## Calculated density and volume per atom for crystals of two elements

We start from a table of 11 crystals of two elements. The columns give the density and volume per atom, which were obtained from PBEsol calculations run in Quantum ESPRESSO. The mean atomic mass listed here follows from the formula and does not depend on the calculations.

\begin{tabular}{lrrr}
\hline
crystal & density (g/cm³) & mean atomic mass (u) & volume per atom (Å³) \\
\hline
TaW (Cmme) & 18.3 & 182.39 & 16.5 \\
NbAu7 (Im-3m) & 17.9 & 183.96 & 17.1 \\
AgAu (P3m1) & 15.1 & 152.42 & 16.8 \\
NbCo2 (P6\_3/mmc) & 9.6 & 70.26 & 12.2 \\
TiCo (P4/nmm) & 6.8 & 53.40 & 13.1 \\
Zr2Si (I4/mcm) & 6.2 & 70.18 & 18.8 \\
Ge2Sn (P-3m1) & 5.5 & 87.99 & 26.6 \\
Si3Sb4 (Fd-3m) & 5.3 & 81.61 & 25.7 \\
Rb3W (Fm-3m) & 4.5 & 110.06 & 40.3 \\
Si2Sn (antifluorite) & 4.3 & 58.29 & 22.6 \\
Si7Ge (R3m) & 2.7 & 33.65 & 20.3 \\
\hline
\end{tabular}

Here the two properties run against each other: where the density is higher, the volume per atom is usually smaller. Compare NbAu7 and TiCo. NbAu7 has the higher density, 17.9 g/cm³ against 6.8 g/cm³. But its volume per atom, 17.1 Å³, is larger than the 13.1 Å³ of TiCo. Density is mean atomic mass over volume per atom. For NbAu7 the volume per atom is larger, but the mean atomic mass is higher as well (183.96 u against 53.40 u for TiCo), and that is what makes NbAu7 the denser one. The largest volume per atom in the table belongs to Rb3W (40.3 Å³). The smallest belongs to NbCo2 (12.2 Å³).